Below are 8 crystals that contain carbon with their shear modulus, density and volume per atom. The values come from calculations with SevenNet-l3i5, run in SevenNet 0.13.0. Unlike the other values, the mean atomic mass follows directly from the formula.

```
crystal       structure  shear modulus (GPa)  mean atomic mass (u)  density (g/cm³)  volume per atom (Å³)
Ge7C               Amm2                 19.2                  65.1             5.21                  20.7
VWC                P3m1                 89.5                  82.3            11.44                  11.9
Zr3Ta2C5          P-6m2                 46.5                  69.6             8.93                  12.9
ZrWC               P3m1                 73.5                  95.7            10.89                  14.6
HfNbC2             Pmmn                166.6                  73.9            10.26                  12.0
HfTa2C3          I4/mmm                163.4                  96.1            13.67                  11.7
Si5SnC6            P3m1                115.0                  27.6             4.01                  11.4
Zr3HfNb2C3N3       P31m                134.2                  59.7             8.16                  12.1
```

Where the shear modulus is higher, the volume per atom is mostly smaller. This does not hold for HfNbC2 and Si5SnC6. HfNbC2 has the higher shear modulus of the two, 166.6 GPa against 115.0 GPa. Its volume per atom of 12.0 Å³ is larger than the 11.4 Å³ of Si5SnC6. The shear modulus ranges from 19.2 GPa for Ge7C to 166.6 GPa for HfNbC2. Of these crystals, 3 contain hafnium. Their mean shear modulus is 154.7 GPa, against 68.7 GPa for the others.